Calculated volume per atom, lattice parameter b, band gap and density for crystals of space group Pm that contain oxygen

Here we look at 8 crystals of space group Pm that contain oxygen. For each one, the table gives the volume per atom, lattice parameter b, band gap and density as calculated with r2SCAN+rVV10 using VASP.

```
crystal       volume per atom (Å³)  b (Å)  band gap (eV)  density (g/cm³)
Mg2ZnSn3O6                    15.4   3.45           1.32            5.074
Mg2ZnGe3O6                    12.9   3.09           1.37            4.580
Sn4Te2Se3SO2                  26.3   3.74           0.00            5.422
Ge4TeSeSO                     22.6   3.63           0.62            5.018
Sn4Te2Se3S2O                  25.5   3.78           0.00            5.677
WMoO6                         12.3   3.72           1.80            6.366
Sn4Te2Se3O3                   24.0   3.62           0.00            5.856
Ge4TeSeO2                     20.6   3.58           0.00            5.337
```

On average, the band gap is 0.12 eV for the 5 crystals that contain selenium and 1.50 eV for the remaining ones. One trend stands out: when the volume per atom is larger, the band gap is in most cases smaller. Not every pair follows it. Compare Ge4TeSeSO and Ge4TeSeO2: the volume per atom of Ge4TeSeSO is 22.6 Å³, that of Ge4TeSeO2 is 20.6 Å³, but for the band gap we find 0.62 eV for Ge4TeSeSO and 0.00 eV for Ge4TeSeO2, so the band gap of Ge4TeSeSO is larger.